**Table of band gaps for crystals of space group P2/m**

The table lists band gaps for 8 crystals of space group P2/m, calculated at the rSCAN level with VASP 6.6.1. The geometries were relaxed with PBEsol prior to these calculations. Unlike the other columns, the mean atomic mass follows directly from the formula.

```
crystal    mean atomic mass (u)  band gap (eV)
HfSi3O8                   32.56          2.375
HfSn3O8                   55.22          2.290
HfGe3O8                   43.70          2.184
TiSi3O8                   21.68          1.572
PdPtSe4                  102.90          0.000
Au2PdPt                  173.86          0.000
Al3Cu2Ru5                 71.34          0.000
TaW2Mo                   161.15          0.000
```

- The band gap does not change in one direction through HfSi3O8 2.375 eV, HfGe3O8 2.184 eV, HfSn3O8 2.290 eV, although only a single element descends its group.
- In general, the mean atomic mass is lower where the band gap is larger.
- Compare HfSn3O8 with TiSi3O8: the band gap is 2.290 eV against 1.572 eV, while the mean atomic mass is 55.22 u against 21.68 u, so the mean atomic mass of HfSn3O8 is higher despite its larger band gap.
- The 4 crystals that contain oxygen have a mean band gap of 2.105 eV, the others one of 0.000 eV.